# Calculated substitution energy, maximum gap near the Fermi level, change in volume per atom and distance to the site's neighbours for phosphorus-doped crystals

Below are substitution energy, maximum gap near the Fermi level, change in volume per atom and distance to the site's neighbours of 15 phosphorus-doped crystals. All values were calculated with PBEsol in GPAW.

```
crystal,crystal structure,defect,substitution energy (eV),max. gap near the Fermi level (eV),change in volume (%),mean distance to neighbours (Å)
C,diamond,"P-doped, cell of 32 atoms",6.03,3.5,4.711,1.72
SiGeS4,I-4,"P-doped, cell of 30 atoms",1.96,1.1,-0.660,2.29
Al4C3,R-3m,"P-doped, +1.5% biaxial strain in the (0001) plane, cell of 28 atoms",1.49,1.1,2.100,2.28
Mn2SeS,R-3m,"P-doped, cell of 28 atoms",0.75,0.2,-2.713,2.39
Ge6Te3SeS2,P1,"P-doped, cell of 24 atoms",0.75,0.3,-1.599,2.52
Ge4SnTe4Se,Cm,"P-doped, cell of 30 atoms",0.61,0.2,-3.066,2.68
SiGe,Imm2,"P-doped, +1.2% biaxial strain in the (110) plane, cell of 32 atoms",0.38,0.3,-0.819,2.36
Si3Ge2,Cm,"P-doped, cell of 30 atoms",0.27,0.5,-0.703,2.37
Si7Ge,P-43m,"P-doped, cell of 32 atoms",0.19,0.3,-0.778,2.35
Sr3Ge2As4,P2_1/c,"P-doped, cell of 36 atoms",-0.04,0.7,-0.491,2.33
MgSiAs2,I-42d,"P-doped, cell of 32 atoms",-0.24,1.0,-0.743,2.41
LiBeAs,P4/nmm,"P-doped, cell of 24 atoms",-0.29,0.9,-1.237,2.24
AlB2Sb2As,P3m1,"P-doped, cell of 24 atoms",-0.57,0.6,-1.028,1.98
BAs,zinc blende,"P-doped, cell of 54 atoms",-0.73,1.1,-0.588,1.99
Ca4SiGe,P4/mmm,"P-doped, cell of 24 atoms",-1.05,0.4,-1.894,3.07
```

Crystals with a larger change in volume per atom mostly have a larger maximum gap near the Fermi level, with some exceptions. Compare P-doped Si3Ge2 and P-doped LiBeAs. P-doped Si3Ge2 has a larger change in volume per atom (-0.703 % vs -1.237 %), but its maximum gap near the Fermi level is smaller: 0.5 eV vs 0.9 eV. Maximum gap near the Fermi level averages 0.2 eV over the 3 crystals that contain selenium and 1.0 eV over the remaining ones.